### Computed values of minimum direct gaps for crystals of two elements

VASP calculations at the HSE06 level were carried out for 14 crystals of two elements, and the resulting minimum direct gaps are tabulated below. The geometries used here had been relaxed with r2SCAN+rVV10. The column of mean atomic masses is taken from the formulas and does not stem from the calculations.

```
crystal    structure  minimum direct gap (eV)  mean atomic mass (u)
BS              R-3m                     4.31                 21.44
ZnS             Cmcm                     3.27                 48.72
SiS2       CdI2 type                     2.87                 30.74
NiO2       CdI2 type                     2.61                 30.23
SnS2          P6_3mc                     2.40                 60.94
MoO3            Cmcm                     1.92                 35.99
MoSe2       P6_3/mmc                     1.84                 84.63
PbS             Cmcm                     1.68                119.63
MoBr6          Im-3m                     1.66                 82.20
InS             R-3m                     1.64                 73.44
MoTe2         P6_3mc                     1.50                117.05
Te2C            Pbcn                     1.37                 89.07
SnS      zinc blende                     1.10                 75.38
SiTe          Cmc2_1                     1.10                 77.84
```

The 3 crystals that contain tellurium have a mean minimum direct gap of 1.32 eV, the others one of 2.30 eV. Where the minimum direct gap is larger, the mean atomic mass is, as a rule, lower. An exception is formed by PbS and SnS: the minimum direct gap of PbS (1.68 eV) is larger than that of SnS (1.10 eV), yet its mean atomic mass (119.63 u) is higher than that of SnS (75.38 u).